# Elastic constant C12, c-axis Drude plasma energy and basal-plane product of resistivity and mean free path of crystals of space group I4mm

Using VASP with PBE, we computed the elastic constant C12, c-axis Drude plasma energy and basal-plane product of resistivity and mean free path of 7 crystals of space group I4mm. The table summarizes the results.

```json
[
  {"crystal": "FeCoNi", "C12 (GPa)": 116.35, "c-axis Drude plasma energy (eV)": 5.79, "basal-plane product of resistivity and mean free path (×10⁻¹⁶ Ω m²)": 6.0},
  {"crystal": "CoNiCu", "C12 (GPa)": 72.98, "c-axis Drude plasma energy (eV)": 5.76, "basal-plane product of resistivity and mean free path (×10⁻¹⁶ Ω m²)": 6.5},
  {"crystal": "Zr2HfCN2", "C12 (GPa)": 169.26, "c-axis Drude plasma energy (eV)": 4.53, "basal-plane product of resistivity and mean free path (×10⁻¹⁶ Ω m²)": 8.8},
  {"crystal": "Al3NiRu", "C12 (GPa)": 128.82, "c-axis Drude plasma energy (eV)": 2.54, "basal-plane product of resistivity and mean free path (×10⁻¹⁶ Ω m²)": 12.7},
  {"crystal": "LaAl3Ni", "C12 (GPa)": 36.55, "c-axis Drude plasma energy (eV)": 4.08, "basal-plane product of resistivity and mean free path (×10⁻¹⁶ Ω m²)": 13.3},
  {"crystal": "WSiGe", "C12 (GPa)": 123.67, "c-axis Drude plasma energy (eV)": 3.10, "basal-plane product of resistivity and mean free path (×10⁻¹⁶ Ω m²)": 49.8},
  {"crystal": "MoSiGe", "C12 (GPa)": 111.64, "c-axis Drude plasma energy (eV)": 2.48, "basal-plane product of resistivity and mean free path (×10⁻¹⁶ Ω m²)": 63.3}
]
```

In this set, the elastic constant C12 is highest for Zr2HfCN2 (169.26 GPa) and lowest for LaAl3Ni (36.55 GPa). Within this set, basal-plane product of resistivity and mean free path and elastic constant C12 appear unrelated. Averaged over the 4 entries that contain nickel, the elastic constant C12 is 88.67 GPa. For the rest it is 134.86 GPa.